### Table of maximum atomic spin moment and gap between filled and empty levels, point defects in crystals that contain hafnium

For 6 point defects in crystals that contain hafnium I calculated maximum atomic spin moment and gap between filled and empty levels with WC. The runs were done in SIESTA 5.4.2, and the results are in the table. Geometries come from an earlier relaxation with PBEsol.

| crystal | crystal structure | defect | max. spin moment of an atom (μB) | gap between filled and empty levels (eV) |
|---|---|---|---|---|
| HfTi2VO8 | P2/m | O interstitial, cell of 25 atoms | 0.932 | 0.0 |
| Hf2TiVO8 | Pm | F-doped, cell of 24 atoms | 1.500 | 0.1 |
| Zr3HfO8 | Amm2 | Zr vacancy (site 1 of 2), cell of 23 atoms | 0.702 | 0.1 |
| ZrHf3O8 | Amm2 | Hf vacancy (site 1 of 2), cell of 23 atoms | 0.657 | 0.2 |
| Hf3Si3N8 | R3 | N vacancy (next to 1 Si), cell of 27 atoms | 0.291 | 0.4 |
| HfSi3O8 | C2/m | 6.25% N | 0.613 | 0.6 |

The largest maximum atomic spin moment in the table belongs to F-doped Hf2TiVO8 (1.500 μB), the smallest to the N vacancy in Hf3Si3N8 (0.291 μB). Crystals with a larger maximum atomic spin moment tend to have a smaller gap between filled and empty levels, though not without exceptions. Compare F-doped Hf2TiVO8 with the O interstitial in HfTi2VO8: maximum atomic spin moment 1.500 μB against 0.932 μB, so F-doped Hf2TiVO8 has the larger maximum atomic spin moment. Its gap between filled and empty levels, 0.1 eV, is still larger than the 0.0 eV of the O interstitial in HfTi2VO8.